Table of formation energy and band gap for crystals of space group Pmma that contain oxygen

The following table gives the formation energy and band gap of 10 crystals of space group Pmma that contain oxygen. The values are results of PBEsol calculations carried out in Quantum ESPRESSO. Mean atomic masses were obtained from the formulae rather than computed.

```
crystal    formation energy (eV/atom)  band gap (eV)  mean atomic mass (u)
Sr6GeSnO2                       -1.52            0.0                  74.9
LaHfNO2                         -2.83            1.3                  72.7
TiWO4                           -2.47            0.0                  49.3
LaTiNO2                         -2.80            0.7                  46.6
ZrGeO4                          -2.54            2.4                  38.0
LaYAl2O6                        -3.40            3.9                  37.8
TaNbB2O8                        -2.75            2.9                  35.3
NbVO4                           -2.47            0.0                  34.6
KNaNb2O6                        -2.58            1.6                  34.4
ZrTiO4                          -3.30            2.1                  33.8
```

Sorting the table by band gap shows the formation energy decreasing for the most part. A departure from this is found for ZrGeO4 and LaHfNO2. Although the band gap of ZrGeO4 is larger (2.4 eV versus 1.3 eV), its formation energy is higher (-2.54 eV/atom versus -2.83 eV/atom). The same holds for TaNbB2O8 relative to ZrTiO4. Its band gap is larger (2.9 eV against 2.1 eV), while its formation energy is higher (-2.75 eV/atom against -3.30 eV/atom).